Point defects in crystals that contain tellurium compared by distance to the site's neighbours and change in volume per atom

Using VASP with rev-vdW-DF2, distance to the site's neighbours and change in volume per atom were calculated for 11 point defects in crystals that contain tellurium. The table gives the results.

```
crystal     crystal structure                                             defect  mean distance to neighbours (Å)  change in volume (%)
WMoTeSe3                P-3m1                                             25% In                            2.930                   2.2
GaGe2SbTe5               P3m1                         Bi-doped, cell of 36 atoms                            3.145                   0.7
TaNbTe2SeS               P3m1                          P-doped, cell of 36 atoms                            2.456                   0.3
Ti2WMoTe8                P3m1                          P-doped, cell of 36 atoms                            2.426                   0.3
W3MoTe8                    Pm                                           6.25% Br                            2.792                   0.1
Te                     P3_221  3.7% Bi, +1.6% biaxial strain in the (0001) plane                            3.000                  −0.5
TaW3Te2S6                P3m1                                           12.5% Sb                            2.797                  −0.6
WMoTe2Se2                P3m1                          S-doped, cell of 24 atoms                            2.429                  −0.8
SnPbTe2                  Amm2                         Al-doped, cell of 24 atoms                            2.827                  −1.2
ZrTe5                    Cmcm                         Mo-doped, cell of 36 atoms                            2.859                  −1.3
Ge4SnTe4S                 R3m                         Sb-doped, cell of 30 atoms                            2.911                  −1.5
```

Between P-doped Ti2WMoTe8 (2.426 Å) and Bi-doped GaGe2SbTe5 (3.145 Å) lies the whole spread of distance to the site's neighbours in this table. For these entries, change in volume per atom and distance to the site's neighbours appear unrelated.